Here are the maximum zone-centre phonon frequency without LO shift and volume per atom I calculated for 14 crystals with the zinc-blende structure, using PBE as implemented in GPAW 26.7.0.

| crystal | max. phonon at Γ, no LO shift (cm⁻¹) | volume per atom (Å³) |
|---|---|---|
| AlP | 428 | 20.927 |
| TiC | 546 | 13.222 |
| GaP | 353 | 21.298 |
| InP | 286 | 26.288 |
| GaGe | 188 | 24.606 |
| CoN | 620 | 9.676 |
| FeN | 636 | 9.611 |
| AlAs | 347 | 23.589 |
| GaBi | 172 | 33.412 |
| WC | 597 | 12.953 |
| AgI | 91 | 36.644 |
| GaSb | 211 | 29.943 |
| TiGe | 243 | 24.942 |
| SiSn | 336 | 27.869 |

No crystal in the table has a maximum zone-centre phonon frequency without LO shift above that of FeN, which is 636 cm⁻¹, or below that of AgI, which is 91 cm⁻¹. The volume per atom tends to move opposite to the maximum zone-centre phonon frequency without LO shift, in the sense that crystals whose maximum zone-centre phonon frequency without LO shift is higher mostly have a smaller volume per atom. An example that does not follow the pattern is SiSn, whose maximum zone-centre phonon frequency without LO shift of 336 cm⁻¹ exceeds the 188 cm⁻¹ of GaGe, while the volume per atom of SiSn (27.869 Å³) is larger than that of GaGe (24.606 Å³).